# Band gaps of crystals that contain silicon from calculation

Calculations with rSCAN in GPAW supply the band gaps of the 12 crystals that contain silicon gathered in the following table. The structures used here had been relaxed beforehand with r2SCAN. Only the mean atomic mass was not calculated, since it follows directly from the formula.

| crystal | mean atomic mass (u) | band gap (eV) |
|---|---|---|
| Si3Ge4Pb (Cm) | 72.7 | 0.00 |
| TiMoSiGe (P3m1) | 61.1 | 0.00 |
| SnGeSiC (P3m1) | 57.9 | 0.00 |
| ZnCuAgSiS4 (I-4) | 49.1 | 1.51 |
| Si2Ge (P-3m1) | 42.9 | 0.59 |
| Si6GeSn2C3 (Cm) | 42.9 | 0.00 |
| Si3SnC2 (P321) | 37.8 | 1.12 |
| CrSi2 (P6_422) | 36.1 | 0.55 |
| Si7Ge (P-43m) | 33.7 | 0.59 |
| TiSiC2 (P3m1) | 25.0 | 1.37 |
| Si2GeO6 (C2) | 25.0 | 5.54 |
| SiC (zinc blende) | 20.0 | 1.74 |

As a rule, the mean atomic mass tends to be lower where the band gap is larger. For ZnCuAgSiS4, the band gap of 1.51 eV exceeds the 0.55 eV of CrSi2, yet its mean atomic mass is higher, 49.1 u against 36.1 u, contrary to the trend.

Calculations of this kind do not show whether all of these crystals can be made, and some of them exist only on paper.